### Computed density and maximum zone-centre phonon frequency without LO shift across crystals that contain nitrogen

In the following table, 11 crystals that contain nitrogen are compared by their density and maximum zone-centre phonon frequency without LO shift, each value calculated with PBE in Quantum ESPRESSO.

```
crystal    structure  density (g/cm³)  max. phonon at Γ, no LO shift (cm⁻¹)
AgNO3           R-3c              4.0                                1265.8
Si3N4          I-43d              3.4                                 907.1
ScBe2N2Cl      P-6m2              3.3                                 817.0
AlN        NiAs type              3.9                                 773.8
Sc2BN3         P-3m1              4.2                                 733.3
ScAlGa2N4        R3m              5.6                                 688.3
AlGaIn2N4         Cm              5.9                                 668.3
YSc2N3          C2/m              4.9                                 600.4
SrZn2N2        P-3m1              5.9                                 436.9
ScN        rock salt              4.3                                 282.0
YN         rock salt              5.8                                 175.5
```

On the whole, a higher maximum zone-centre phonon frequency without LO shift goes with a lower density in this table. Against this trend, AlGaIn2N4 has a higher maximum zone-centre phonon frequency without LO shift than ScN (668.3 cm⁻¹ and 282.0 cm⁻¹), but a density that is higher, 5.9 g/cm³ as opposed to 4.3 g/cm³.